This table gives density, transverse speed of sound and longitudinal speed of sound for 11 crystals of space group F-43m. The values are not measured. They were calculated with SevenNet-0, using SevenNet.

```
crystal   density (g/cm³)  transverse speed of sound (km/s)  longitudinal speed of sound (km/s)
TaMnAlCo            10.01                               2.3                               5.183
TaNbMn4             10.28                               1.6                               4.738
TiAlCoRu             7.27                               2.9                               6.321
TiNbFe4              7.77                               2.6                               5.174
NaLuRhSb             8.94                               1.3                               3.465
TaNbCo4             11.05                               2.2                               5.042
CsRbGeF6             3.70                               1.3                               2.481
ZrMnAlCo             6.72                               2.1                               5.076
HfVMnOs             13.19                               1.3                               3.893
TaNbMo4             10.49                               1.6                               4.768
InCu4Au             10.87                               1.4                               3.740
```

Knowing the transverse speed of sound of a crystal in this table does not tell us much about its density. HfVMnOs has the highest density, 13.19 g/cm³. CsRbGeF6 has the lowest, 3.70 g/cm³.